The table below gives the formation energy and minimum direct gap of 10 crystals that contain indium, calculated with PBE in Quantum ESPRESSO 7.5. The mean atomic mass in the table is not a result of the calculations. It follows directly from the formula.

| crystal | structure | mean atomic mass (u) | formation energy (eV/atom) | minimum direct gap (eV) |
|---|---|---|---|---|
| AlIn3SbP3 | Amm2 | 73.3 | −0.2387 | 0.2 |
| In6AsP5 | R3 | 76.6 | −0.2345 | 0.3 |
| In3BP4 | P-43m | 59.9 | −0.0680 | 0.8 |
| In4GeO8 | C2/m | 50.8 | −1.4328 | 1.1 |
| Al4GaIn2N7 | Imm2 | 36.1 | −0.7628 | 1.3 |
| Y3Al3In2N8 | Pm | 43.1 | −0.9658 | 1.4 |
| ZnAlInS4 | R3m | 47.9 | −0.7439 | 1.4 |
| LiInSe2 | I-42d | 69.9 | −0.8797 | 1.6 |
| InCu2BiO4 | P2/m | 64.4 | −0.9758 | 1.7 |
| InBO3 | R-3c | 34.7 | −2.0445 | 3.1 |

- There is a general tendency for the minimum direct gap to be smaller where the formation energy is higher.
- For LiInSe2 and In4GeO8 the tendency is reversed. The formation energy is −0.8797 eV/atom for LiInSe2 and −1.4328 eV/atom for In4GeO8, while the minimum direct gap is 1.6 eV and 1.1 eV, so that the minimum direct gap of LiInSe2 is larger despite its higher formation energy.
- Of the crystals in the table, In3BP4 has the highest formation energy, at −0.0680 eV/atom, and InBO3 has the lowest formation energy, at −2.0445 eV/atom.

Calculations of this kind do not show whether all of these crystals can actually be made, and some of them exist only on paper.